# Computed distance to the site's neighbours and change in volume per atom of point defects in crystals that contain phosphorus

Below are 13 point defects in crystals that contain phosphorus with their distance to the site's neighbours and change in volume per atom. The values were calculated with SevenNet-0+D3(BJ), using SevenNet.

| crystal | crystal structure | defect | mean distance to neighbours (Å) | change in volume (%) |
|---|---|---|---|---|
| RuP4 | P-1 | 8.33% Si | 2.3339 | 0.43 |
| Ga5InP6 | Pmm2 | Cd-doped, cell of 24 atoms | 2.5136 | 2.22 |
| Ga4InAs3P2 | R3m | 16.7% Bi | 2.7710 | 3.61 |
| Al4AsP3 | R3m | Ge-doped, cell of 32 atoms | 2.4342 | 0.86 |
| Ga5InAsP5 | P3m1 | 5% Ti | 2.3867 | 0.14 |
| Al2PN | Cm | Ge-doped, −2.25% biaxial strain in the (10-10) plane, cell of 32 atoms | 2.3393 | 0.15 |
| Ga6AsP5 | R3 | Al-doped, cell of 24 atoms | 2.3527 | 0.03 |
| In3AgP2Te2 | P-4m2 | S-doped, cell of 32 atoms | 2.6261 | 0.30 |
| GaInP2 | Cm | Fe-doped, cell of 32 atoms | 2.1644 | -1.95 |
| GaAlP2 | R3m | Ge-doped, −2.4% biaxial strain in the (0001) plane, cell of 32 atoms | 2.4154 | 0.47 |
| Ga2InAs2P | P3m1 | 12.5% S | 2.5188 | -1.43 |
| Ga4SbAs2P | P3m1 | C-doped, cell of 32 atoms | 2.0969 | -2.61 |
| RuP2 | Pnnm | 25% Co | 2.2292 | -4.08 |

The distance to the site's neighbours ranges from 2.0969 Å for C-doped Ga4SbAs2P to 2.7710 Å for Ga4InAs3P2 with 16.7% Bi. There is a tendency for the change in volume per atom to be larger in crystals whose distance to the site's neighbours is larger. Ga2InAs2P with 12.5% S and RuP4 with 8.33% Si go against this. The distance to the site's neighbours of Ga2InAs2P with 12.5% S is larger (2.5188 Å against 2.3339 Å), but its change in volume per atom is smaller (-1.43 % against 0.43 %). The same kind of exception occurs for S-doped In3AgP2Te2 and Ge-doped Al4AsP3. Although S-doped In3AgP2Te2 has the larger distance to the site's neighbours of the two (2.6261 Å against 2.4342 Å), its change in volume per atom is smaller: 0.30 % against 0.86 %. Split the table by whether the crystals contain indium: the 6 that do average 2.4968 Å in distance to the site's neighbours, the others 2.3145 Å. With distances to the site's neighbours of 2.5136 Å and 2.5188 Å, Cd-doped Ga5InP6 and Ga2InAs2P with 12.5% S are close in distance to the site's neighbours, yet their changes in volume per atom of 2.22 % and -1.43 % are not.